The table below has 8 crystals of three elements in it. The columns are formation energy and Debye temperature. None of it is measured. It all comes from PET-MAD-S 1.6+D3(BJ) runs in UPET.

```
crystal          formation energy (eV/atom)  elastic Debye temperature (K)
NaLi2F3 (Immm)                      −3.1168                          605.1
Al4RuOs (C2/m)                      −0.6899                          548.5
ScInN2 (Pna2_1)                     −1.0652                          402.5
AlGa4As5 (R3m)                      −0.4747                          334.1
In2CS (P3m1)                         0.0686                          291.5
GaAsS4 (I-4)                        −0.4381                          265.6
Zn2TeSe (R3m)                       −0.6857                          247.2
GeSnTe4 (I-4)                       −0.0932                          147.1
```

For the formation energy, the two ends are In2CS at 0.0686 eV/atom and NaLi2F3 at −3.1168 eV/atom. The formation energy and the Debye temperature mostly pull in opposite directions. The crystals with the higher formation energy tend to have the lower Debye temperature. But look at In2CS and Zn2TeSe. In2CS has the higher formation energy, 0.0686 eV/atom against −0.6857 eV/atom. Yet its Debye temperature is higher: 291.5 K against 247.2 K. Al4RuOs and Zn2TeSe have nearly equal formation energies, −0.6899 eV/atom and −0.6857 eV/atom. Their Debye temperatures differ clearly, 548.5 K and 247.2 K.